Table of band gap, volume per atom and density for crystals that contain tellurium

Below are 15 crystals that contain tellurium with their band gap, volume per atom and density. The values come from r2SCAN calculations in VASP 6.6.1. Unlike the other columns, the mean atomic mass comes directly from the formula.

```
crystal             mean atomic mass (u)  band gap (eV)  volume per atom (Å³)  density (g/cm³)
SnBi2Te4 (I-4m2)                   149.6          0.000                  35.4              7.0
SnPbTe2 (P4/nmm)                   145.3          0.555                  33.5              7.2
Cd3HgTe3Se (Cm)                    124.9          0.438                  33.7              6.1
NaBiTe2 (I4_1/amd)                 121.8          0.576                  32.5              6.2
ZnSn4Te5 (I4/mmm)                  117.8          0.000                  30.8              6.3
Cu2HgSiTe4 (Aem2)                  108.3          0.357                  28.1              6.4
GeSb2Te2Se2 (Imm2)                 104.2          0.000                  30.1              5.8
Sn8TeSe7 (C2/m)                    101.9          0.000                  27.9              6.1
Ga3CuP2Te2 (P-4m2)                  73.7          0.577                  23.6              5.2
Cu2TeS (I-42d)                      71.7          0.000                  20.7              5.7
Mg2TeSe (P3m1)                      63.8          2.402                  29.8              3.6
AlGaTeS2 (P4_3)                     57.7          2.689                  25.8              3.7
CuTeCN (P6_3mc)                     54.3          1.550                  23.3              3.9
Na3TeF (Pm-3m)                      43.1          3.087                  20.2              3.5
MoTe3O12 (Pmmm)                     41.9          0.000                  13.3              5.2
```

The largest volume per atom belongs to SnBi2Te4 (35.4 Å³) and the smallest to MoTe3O12 (13.3 Å³). There is a general tendency for the mean atomic mass to increase with the volume per atom.

The tendency does not hold for Mg2TeSe and Sn8TeSe7. Although Mg2TeSe has the larger volume per atom of the two (29.8 Å³, 27.9 Å³), its mean atomic mass of 63.8 u is lower than the 101.9 u of Sn8TeSe7. Splitting the table, the 4 crystals that contain tin average 31.9 Å³ in volume per atom, while the others average 25.6 Å³.

Calculations of this sort leave open whether all these crystals can be made. Some have so far existed only on paper.